This covers 12 crystals of space group R-3. For each one the table gives band gap and density, calculated with PBEsol in the unnamed plane-wave code.

```
crystal    band gap (eV)  density (g/cm³)
MgNiO3              1.10            4.673
La2SnPbO6           2.35            7.319
CuMoF6              0.00            4.294
GaInO3              1.69            6.917
YCu3Se3             0.95            6.460
TiMnF6              1.17            3.097
NaSbO3              2.84            4.868
TiFeO3              0.00            4.998
ZrV6N7              0.00            6.501
Hf3Au4              0.00           16.758
KNbO3               3.97            3.983
Li2NbSbO6           2.86            5.130
```

I split the table. The 7 crystals that contain oxygen average 2.12 eV in band gap. The remaining ones average 0.42 eV. I see no clear link between density and band gap in this table.